**Crystals of space group R-3m: bulk modulus, volume per atom and Poisson's ratio**

Using LDA in CP2K 2026.2, we calculated the bulk modulus, volume per atom and Poisson's ratio of 10 crystals of space group R-3m, and the results are listed below.

| crystal | bulk modulus (GPa) | volume per atom (Å³) | Poisson's ratio |
|---|---|---|---|
| AlCd | 71.7 | 18.58 | 0.3960 |
| In2Se3 | 44.4 | 24.03 | 0.2830 |
| La2GeI2 | 26.1 | 35.49 | 0.2603 |
| Pb2TeS | 56.2 | 28.07 | 0.2538 |
| Sn2TeS | 55.8 | 26.58 | 0.2458 |
| TiSn3S8 | 46.6 | 21.39 | 0.2444 |
| Sb2Te3 | 42.7 | 31.37 | 0.2430 |
| As2Te2S | 42.0 | 24.48 | 0.2379 |
| Ge2TeS | 65.6 | 21.83 | 0.1941 |
| P | 59.7 | 15.00 | 0.1037 |

Crystals with a higher bulk modulus tend to have a smaller volume per atom, though there are exceptions. Exceptions exist. For Pb2TeS, the bulk modulus is 56.2 GPa and the volume per atom 28.07 Å³, for In2Se3 they are 44.4 GPa and 24.03 Å³, so the bulk modulus of Pb2TeS is higher while its volume per atom is larger. Moving one element down its group gives the series Ge2TeS 65.6 GPa, Sn2TeS 55.8 GPa, Pb2TeS 56.2 GPa. Here the bulk modulus neither rises nor falls steadily. The table spans bulk modulus values from 26.1 GPa for La2GeI2 up to 71.7 GPa for AlCd. Volumes from LDA tend to be a little smaller than measured ones, which makes the densities slightly high.